For 16 crystals of three elements, we calculated the volume per atom, transverse speed of sound, elastic constant C44 and elastic constant C11 with PBEsol, using GPAW, and collect the results here.

| crystal | volume per atom (Å³) | transverse speed of sound (km/s) | C44 (GPa) | C11 (GPa) |
|---|---|---|---|---|
| Cs2TeI6 (Fm-3m) | 43.49 | 1.105 | 8 | 17.2 |
| Cs4SnS4 (P-43m) | 36.88 | 1.349 | 6 | 26.8 |
| CsCdSb (P4/nmm) | 35.12 | 1.342 | 6 | 42.0 |
| Cd2TeS (P3m1) | 29.02 | 1.591 | 12 | 68.0 |
| LiInSn (half-Heusler) | 24.71 | 2.128 | 30 | 64.8 |
| Sn3SeS2 (P-3m1) | 24.43 | 2.417 | 52 | 101.3 |
| BeCd2Se3 (P3m1) | 24.17 | 1.875 | 17 | 77.5 |
| LaMg2Ag (Heusler) | 22.92 | 1.848 | 20 | 71.0 |
| Na2GaIn (F-43m) | 22.12 | 1.790 | 19 | 40.0 |
| YPS4 (I-4) | 21.99 | 2.317 | 18 | 67.0 |
| Mg3ZnSe4 (Pm-3m) | 19.77 | 2.994 | 41 | 129.5 |
| CuPdSb2 (P-3m1) | 19.60 | 1.901 | 37 | 140.2 |
| CuAsS2 (P3m1) | 17.78 | 2.855 | 33 | 149.4 |
| TiAlNi2 (Heusler) | 12.40 | 3.336 | 107 | 235.2 |
| MgAgF3 (cubic perovskite) | 12.04 | 2.748 | 32 | 160.7 |
| ZnCo3C (Pm-3m) | 10.10 | 3.875 | 96 | 495.6 |

On the whole, entries whose transverse speed of sound is higher also show a higher elastic constant C44. Despite a transverse speed of sound of 1.875 km/s, higher than the 1.790 km/s of Na2GaIn, BeCd2Se3 has an elastic constant C44 of 17 GPa, which is lower than the 19 GPa of Na2GaIn. The 3 crystals that contain caesium have a mean elastic constant C44 of 7 GPa, the others 40 GPa.